Table of Debye temperature and elastic constant C44: elemental crystals

For 9 elemental crystals, the Debye temperature and elastic constant C44 given here were computed at the PET-OMat-S level using UPET.

| crystal | structure | elastic Debye temperature (K) | C44 (GPa) |
|---|---|---|---|
| Ir | hcp | 322 | 72.99 |
| Mg | fcc | 307 | 20.09 |
| La | fcc | 132 | 15.27 |
| Bi | Pm-3m | 138 | 10.07 |
| Fe | bcc | 463 | 98.91 |
| Al | hcp | 298 | 4.62 |
| C | diamond | 2160 | 538.85 |
| Al | fcc | 413 | 31.21 |
| C | P6_3/mmc | 2214 | 465.81 |

- The elastic constant C44 is highest for C (diamond) and lowest for Al (hcp), with values of 538.85 GPa and 4.62 GPa respectively.
- Crystals with a higher Debye temperature tend to have a higher elastic constant C44 as well, although the trend is not without exceptions.
- One departure concerns Al (hcp) and La. The Debye temperature is 298 K for Al (hcp) and 132 K for La, while the elastic constant C44 is 4.62 GPa and 15.27 GPa respectively, so the elastic constant C44 of Al (hcp) is lower despite the higher Debye temperature.